Each row gives the minimum optical phonon frequency, formation energy and lattice parameter a of one of 10 crystals of space group P-6m2 that contain indium, as calculated with r2SCAN in the unnamed plane-wave code.

| crystal | min. optical phonon at Γ (cm⁻¹) | formation energy (eV/atom) | a (Å) |
|---|---|---|---|
| ScIn3C3 | 56.50 | 0.85 | 3.804 |
| Al3In | 37.34 | 0.15 | 2.956 |
| InAg2Au | 47.29 | 0.01 | 3.059 |
| InCu2Sn | 113.11 | 0.00 | 4.106 |
| InAu2Sb | 51.86 | -0.17 | 4.350 |
| AlGaIn2Se6 | -115.81 | -0.61 | 4.173 |
| AlGaIn2S6 | -110.41 | -0.81 | 3.954 |
| Ga2InCuO4 | 53.90 | -1.58 | 2.979 |
| YGaIn2O6 | -49.36 | -2.26 | 3.514 |
| ScGaIn2O6 | 80.46 | -2.36 | 3.389 |

Minimum optical phonon frequency ranges from -115.81 cm⁻¹ for AlGaIn2Se6 to 113.11 cm⁻¹ for InCu2Sn. Sorting by minimum optical phonon frequency gives no recognisable order in formation energy. The mean minimum optical phonon frequency is -62.96 cm⁻¹ among the 3 crystals that contain aluminium and 50.54 cm⁻¹ among the rest.

Negative entries in the phonon table denote imaginary frequencies. An imaginary frequency shows that the structure is not stable in this form.